## Calculated electron affinity, ionisation energy and band gap of films with (0001) faces

Listed below are 11 films with (0001) faces together with their electron affinity, ionisation energy and band gap, as calculated with HSE06 using VASP. Structural relaxation preceded these calculations and was performed with PBEsol.

| crystal | crystal structure | film | electron affinity (eV) | ionisation energy (eV) | band gap (eV) |
|---|---|---|---|---|---|
| Ge4F(0001) | – | 13 Å, H-capped, F at the surface | 6.621 | 7.463 | 0.84 |
| Ge4Cl(0001) | – | 13 Å, H-capped, Cl at the surface | 5.340 | 6.200 | 0.86 |
| Te(0001) | P3_121 | 11.9 Å | 4.920 | 5.385 | 0.46 |
| Ge4Br(0001) | – | 13 Å, H-capped, Br at the surface | 4.908 | 5.749 | 0.84 |
| Ge3N4(0001) | P6_3/m | 6.2 Å | 4.696 | 7.045 | 2.35 |
| Ge15P2N18(0001) | – | 8 Å, P at the surface | 4.394 | 6.543 | 2.15 |
| SiO2(0001) | P3_121 | 12.7 Å | 4.159 | 9.592 | 5.43 |
| GdCl3(0001) | P6_3/m | 8.1 Å | 2.724 | 9.072 | 6.35 |
| LaCl3(0001) | P6_3/m | 4.3 Å | 2.605 | 9.220 | 6.62 |
| Sc2O3(0001) | P-3m1 | 11.1 Å | 2.308 | 7.977 | 5.67 |
| Na3Sb(0001) | P6_3/mmc | 14.2 Å | 2.038 | 3.168 | 1.13 |

The table shows a tendency for the electron affinity to be smaller in crystals whose band gap is larger. The comparison of SiO2(0001) with Na3Sb(0001) departs from the trend: the band gap is 5.43 eV for SiO2(0001) and 1.13 eV for Na3Sb(0001), but the electron affinity is 4.159 eV and 2.038 eV, so SiO2(0001) has the larger value. Among these crystals, Ge4F(0001) has the largest electron affinity, at 6.621 eV, and Na3Sb(0001) the smallest, at 2.038 eV. Of the crystals in the table, 5 contain germanium. Their mean electron affinity is 5.192 eV, against 3.126 eV for the others.